Crystals that contain arsenic: volume per atom, band gap and density

Calculated with PBE+D3 in VASP, the volume per atom, band gap and density of 18 crystals that contain arsenic are collected in the table below.

```
crystal             volume per atom (Å³)  band gap (eV)  density (g/cm³)
InAs (zinc blende)                 28.92          0.000              5.4
GaAs (rock salt)                   19.13          0.000              6.3
Al4AsPS3 (P-6m2)                   19.23          0.000              3.0
Ga3InSbAs3 (Cm)                    26.14          0.000              5.3
In2AsN (P-4m2)                     21.61          0.000              6.1
GaInSbAs (Pmm2)                    29.15          0.000              5.4
Ag6AsPO8 (P23)                     14.34          0.000              6.4
InB3As4 (P-43m)                    17.23          0.000              5.4
AlGaIn2As4 (P-42m)                 25.87          0.191              5.0
GaAs (zinc blende)                 23.25          0.305              5.2
GaAs (wurtzite)                    23.23          0.313              5.2
AlInAs2 (R3m)                      25.85          0.478              4.7
AlInAs2 (P-4m2)                    25.78          0.611              4.7
CaBe2As2 (P-3m1)                   17.29          0.619              4.0
AlInAsP (R3m)                      24.40          0.710              4.2
Mg3As2 (Pn-3m)                     23.07          0.736              3.2
Ga2AsP (R3m)                       21.80          0.851              4.7
GaAlAs2 (Pmc2_1)                   23.20          0.962              4.4
```

With 6.4 g/cm³, Ag6AsPO8 has the highest density listed, while Al4AsPS3 has the lowest at 3.0 g/cm³. Where the density is higher, the band gap tends to be smaller. Not every pair follows this. For GaAs (wurtzite), the density is higher than for Al4AsPS3 (5.2 g/cm³ against 3.0 g/cm³), but the band gap is larger (0.313 eV against 0.000 eV). Density averages 4.3 g/cm³ among the 6 crystals that contain aluminium and 5.2 g/cm³ among the others.

Calculations at the PBE+D3 level usually give band gaps smaller than those measured. These results do not establish that all of the crystals can be made, and some exist only on paper.